Calculated values of the minimum direct gaps for 12 crystals that contain nitrogen are summarized below. The calculations used r2SCAN as implemented in VASP 6.6.1. The crystal structures had been relaxed with LDA before these calculations. The mean atomic mass in the table is not a result of the calculations but follows directly from the formula. Calculations of this kind do not show whether all of these crystals can be made, and some of them exist only on paper.

| crystal | structure | mean atomic mass (u) | minimum direct gap (eV) |
|---|---|---|---|
| MgSiN2 | Pna2_1 | 20 | 5.4 |
| Zn2SiGeN4 | P2_1 | 36 | 3.3 |
| Ta3Al3N8 | P-6 | 53 | 2.2 |
| InAlN2 | I-42d | 42 | 2.0 |
| Sc5InN6 | P-3m1 | 35 | 1.6 |
| LuScAlN3 | Imm2 | 48 | 1.6 |
| GaIn2N3 | P-3m1 | 57 | 1.3 |
| Sc2InN3 | I4/mmm | 41 | 0.9 |
| MgGePb2N4 | I-4 | 71 | 0.7 |
| Os2P2NCl | Pc | 82 | 0.6 |
| GaIn5N6 | P31m | 61 | 0.4 |
| InN | wurtzite | 64 | 0.2 |

Of all entries, MgSiN2 shows the largest minimum direct gap and InN the smallest, at 5.4 eV and 0.2 eV respectively. The minimum direct gap and the mean atomic mass broadly move in opposite directions: a larger minimum direct gap usually goes with a lower mean atomic mass. Compared with Sc2InN3, Ta3Al3N8 has a larger minimum direct gap (2.2 eV versus 0.9 eV) but a mean atomic mass that is higher (53 u versus 41 u), contrary to the general tendency. The tendency likewise fails for MgGePb2N4 and GaIn5N6. At 0.7 eV, the minimum direct gap of MgGePb2N4 is larger than the 0.4 eV of GaIn5N6, while its mean atomic mass, at 71 u, is higher than that of GaIn5N6 (61 u).